# Computed bulk modulus and formation energy of crystals that contain lanthanum

We calculate the bulk modulus and formation energy of 14 crystals that contain lanthanum with PBE, using the unnamed code, and collect the results below.

| crystal | structure | bulk modulus (GPa) | formation energy (eV/atom) |
|---|---|---|---|
| LaMgBiSb | P4/nmm | 47 | -0.71 |
| LaMgGa | P-62m | 50 | -0.49 |
| La4Te3N2 | Pnnm | 51 | -1.56 |
| La4Se3N2 | Pnnm | 56 | -1.84 |
| La2FeCoSi2 | P-4m2 | 56 | -0.64 |
| LaPdBiSb | P4/nmm | 59 | -0.84 |
| LaAs | NiAs type | 61 | -1.37 |
| LaSiGe | I-4m2 | 68 | -0.66 |
| LaHS | P4/nmm | 73 | -1.56 |
| La4N2O3 | Pnnm | 98 | -2.38 |
| La2FeBiO6 | R-3 | 103 | -2.22 |
| Ba2LaSbO6 | R-3 | 115 | -2.59 |
| LaScSi2O7 | C2 | 132 | -3.16 |
| NaLaZrTiO6 | P2/m | 156 | -3.06 |

At 156 GPa, the bulk modulus of NaLaZrTiO6 is the highest in the set. LaMgBiSb has the lowest, 47 GPa. A higher bulk modulus usually goes with a lower formation energy in this set. The trend fails for LaSiGe against La4Te3N2: LaSiGe leads in bulk modulus (68 GPa against 51 GPa), but its formation energy is higher (-0.66 eV/atom against -1.56 eV/atom).